# Mean nearest-neighbour distance, c-axis lattice thermal conductivity at 300 K and heat capacity at 300 K of crystals of space group I-4m2

For 8 crystals of space group I-4m2, the mean nearest-neighbour distance, c-axis lattice thermal conductivity at 300 K and heat capacity at 300 K shown below come from calculations with PET-OMAD-S, run in UPET 0.3.1.

```
crystal   mean nearest-neighbour distance (Å)  c-axis lattice thermal conductivity at 300 K (W/(m K))  isobaric heat capacity at 300 K (J/(K·mol of atoms))
Zn2CdS3                                  2.36                                                      11                                                  22.8
AlGa2As3                                 2.45                                                      23                                                  23.0
AlGa2Sb3                                 2.65                                                      24                                                  23.6
Al3As2P                                  2.42                                                      33                                                  21.7
AlGa2P3                                  2.36                                                      36                                                  21.6
TiSi2C3                                  1.92                                                      62                                                  15.5
AlB2AsP2                                 2.08                                                      66                                                  18.3
AlGa2N3                                  1.92                                                      81                                                  17.1
```

By and large, the higher the heat capacity at 300 K, the larger the mean nearest-neighbour distance. Zn2CdS3 and Al3As2P go against this tendency. Zn2CdS3 has the higher heat capacity at 300 K (22.8 J/(K·mol of atoms) against 21.7 J/(K·mol of atoms)), yet its mean nearest-neighbour distance is smaller than that of Al3As2P: 2.36 Å compared with 2.42 Å. Looking at heat capacity at 300 K alone, AlGa2Sb3 leads with 23.6 J/(K·mol of atoms), and TiSi2C3 trails with 15.5 J/(K·mol of atoms).